Calculated elastic constant C11, longitudinal speed of sound, Poisson's ratio and Debye temperature of crystals of space group R3m that contain oxygen

All of the numbers in the following table come from calculations with MACE-MPA-0, run in MACE. They give the elastic constant C11, longitudinal speed of sound, Poisson's ratio and Debye temperature of 8 crystals of space group R3m that contain oxygen.

```
crystal    C11 (GPa)  longitudinal speed of sound (km/s)  Poisson's ratio  elastic Debye temperature (K)
CsRbCl2O6       37.8                                2.71            0.294                          176.2
SrHfO2         116.4                                3.84            0.354                          233.3
MgCd4O5        120.4                                4.56            0.395                          254.0
SrTiO2         138.4                                5.38            0.334                          350.2
SrZrO2         155.5                                5.37            0.353                          326.0
Zn3CdO4        165.9                                5.21            0.370                          334.1
RuBiO3         179.8                                4.45            0.338                          309.0
ZrHfPb2O6      231.5                                4.84            0.303                          347.4
```

Of all the crystals listed, SrTiO2 has the highest Debye temperature (350.2 K) and CsRbCl2O6 the lowest (176.2 K). The Debye temperature and the longitudinal speed of sound generally go up together here: where the Debye temperature is higher, the longitudinal speed of sound is usually higher too. We should not expect the rule to hold for every pair. For ZrHfPb2O6 and SrZrO2, the Debye temperature values are 347.4 K and 326.0 K, so ZrHfPb2O6 has the higher one, but the longitudinal speed of sound values are 4.84 km/s and 5.37 km/s, and the longitudinal speed of sound of ZrHfPb2O6 is lower. A clean comparison is possible when only one element changes, moving down a group of the periodic table. In the series SrTiO2 350.2 K, SrZrO2 326.0 K, SrHfO2 233.3 K, the Debye temperature falls at every step.